Results for crystals that contain scandium, density and mean nearest-neighbour distance

I calculated the density and mean nearest-neighbour distance of 14 crystals that contain scandium with PBE in GPAW. The results are in the table. The mean atomic mass column comes from the formula, not from the calculations.

| crystal | structure | mean atomic mass (u) | density (g/cm³) | mean nearest-neighbour distance (Å) |
|---|---|---|---|---|
| Y2Sc3N5 | C2/m | 38.27 | 4.98 | 2.2815 |
| LaScSi2O7 | C2 | 32.00 | 4.05 | 1.7552 |
| Ba2ScTaO6 | Fm-3m | 59.66 | 6.92 | 2.2129 |
| ScTaPb2Se6 | Fm-3m | 111.41 | 6.83 | 2.7595 |
| Sc2BC2 | I4/mmm | 24.95 | 3.50 | 1.7816 |
| ScAgS2 | R3m | 54.24 | 4.27 | 2.5177 |
| ScZrIr4 | F-43m | 150.84 | 14.81 | 2.7631 |
| CsRbScInF6 | F-43m | 49.21 | 3.95 | 2.3586 |
| ScPO4 | I4_1/amd | 23.32 | 3.58 | 1.6647 |
| ScTa | Pmmn | 112.95 | 9.13 | 3.0162 |
| ScGeSnSb3Te8 | Pm | 115.88 | 5.97 | 2.9468 |
| Sc2TaSbN4 | P-6m2 | 56.08 | 7.82 | 2.2502 |
| Sc2AlSb3 | P-6m2 | 80.36 | 5.27 | 2.9246 |
| ScBP2 | C2/m | 29.43 | 3.31 | 2.0815 |

As a tendency, a higher mean atomic mass goes with a larger mean nearest-neighbour distance. Not every pair follows the tendency. Ba2ScTaO6 has a higher mean atomic mass than CsRbScInF6 (59.66 u against 49.21 u), yet its mean nearest-neighbour distance of 2.2129 Å is smaller than the 2.3586 Å of CsRbScInF6. Of the crystals in the table, ScTa has the largest mean nearest-neighbour distance, 3.0162 Å, and ScPO4 the smallest mean nearest-neighbour distance, 1.6647 Å.